Using PBE in the unnamed plane-wave code, we obtained the estimated Vickers hardness, elastic constant C44 and bulk modulus of 7 crystals of space group P-43m. The table shows them.

```
crystal   estimated Vickers hardness (GPa)  C44 (GPa)  bulk modulus (GPa)
SiGe4Sn3                                 5      40.66                50.5
Ge7Sn                                    6      47.05                54.4
Si7Sn                                    8      63.81                78.5
GeSn4C3                                  8      67.31                90.0
GaIn3N4                                  9      88.15               131.8
SiSn3C4                                 15     129.55               142.8
SnC7                                    29     204.42               264.5
```

Ranking the crystals by bulk modulus gives the same ranking as by elastic constant C44. There is no exception. For the 3 crystals that contain carbon, the elastic constant C44 averages 133.76 GPa. The remaining crystals average 59.92 GPa.